Computed density of states near the Fermi level, degree of spin polarisation near the Fermi level and maximum atomic spin moment for a set of crystals of two elements

The table below lists the density of states near the Fermi level, degree of spin polarisation near the Fermi level and maximum atomic spin moment of 11 crystals of two elements, all calculated with PBE in SIESTA. Keep in mind that a different method, PBEsol, was used to relax the crystal structures before these calculations were done.

```
crystal,structure,DOS within 0.2 eV of the Fermi level (states/eV per atom),degree of spin polarisation (%),max. spin moment of an atom (μB)
Al3Co2,R-3m,0.68,24.22,0.615
CoCu3,Cmcm,0.75,59.81,1.568
Co3Cu,P-6m2,0.98,66.49,1.571
CoCu2,I4/mmm,0.77,61.27,1.603
Co2Cu,P2/m,1.08,70.79,1.647
Co3Au,Cu3Au type,1.03,75.44,1.693
Co6Ir,C2/m,1.27,48.13,1.708
CrSb2,Pnnm,0.56,75.66,2.225
FeCo,R-3m,1.07,57.91,2.472
FeCo,Cmmm,0.81,63.37,2.588
FePt2,I4/mmm,0.67,30.81,2.982
```

The density of states near the Fermi level and the degree of spin polarisation near the Fermi level seem to vary independently in this set of crystals, with no clear pattern linking them. Of all the crystals in the table, Co6Ir has the highest density of states near the Fermi level, at 1.27 states/eV per atom, and CrSb2 the lowest density of states near the Fermi level, at 0.56 states/eV per atom.